For 7 films that contain tellurium, maximum atomic spin moment and work function as calculated with LDA using VASP. Crystal structures relaxed with PBEsol before these calculations.

| crystal | crystal structure | film | max. spin moment of an atom (μB) | work function (eV) |
|---|---|---|---|---|
| ZnCrTe2(11-20) | R-3m | 7.9 Å | 3.8 | 4.50 |
| CrPtTe2(11-20) | P-3m1 | 6.2 Å | 3.0 | 4.81 |
| Fe2TeSe(100) | Pmmn | 7.8 Å | 1.1 | 4.72 |
| MnPdTe2(10-10) | P-3m1 | 14.3 Å | 3.6 | 4.99 |
| MnFeTe2(10-10) | P-3m1 | 7.0 Å | 3.2 | 4.76 |
| CrTe(11-20) | NiAs type | 4.0 Å | 3.0 | 4.36 |
| Cr2SbTe(11-20) | P-6m2 | 8.0 Å | 3.2 | 4.68 |

MnPdTe2(10-10) tops the table in work function with 4.99 eV, and CrTe(11-20) comes last with 4.36 eV. In this table, maximum atomic spin moment does not follow work function in any clear way. Crystals that contain chromium (4 of them) average 4.59 eV in work function, against 4.82 eV for the others.